Density of states near the Fermi level and work function for a set of films with (001) faces

We calculated the density of states near the Fermi level and work function for 8 films with (001) faces and collected the results in the table below. The method was BLYP, and the program was SIESTA 5.4.2. The structures used here came from an earlier relaxation with r2SCAN.

| crystal | crystal structure | film | DOS within 0.2 eV of the Fermi level (states/eV per atom) | work function (eV) |
|---|---|---|---|---|
| NiSi(001) | P2_13 | 6.7 Å | 0.36 | 4.12 |
| Sr2AlO4(001) | I4/mmm | 12.4 Å | 1.08 | 3.46 |
| Ni3Se4(001) | C2/m | 5.3 Å | 0.82 | 4.92 |
| Ti2N(001) | rutile | 4.5 Å | 0.98 | 2.59 |
| ScC(001) | rock salt | 13.9 Å | 0.79 | 3.77 |
| V3Cu2(001) | I4/mmm | 13.7 Å | 0.95 | 3.91 |
| Rh2WO6(001) | P4_2/mnm | 9.0 Å | 0.48 | 4.08 |
| RhRu2(001) | C2/m | 18.4 Å | 1.12 | 4.40 |

The highest density of states near the Fermi level in the table belonged to RhRu2(001), with 1.12 states/eV per atom, and the lowest to NiSi(001), with 0.36 states/eV per atom. We looked for a trend between the density of states near the Fermi level and the work function and did not find one in this table.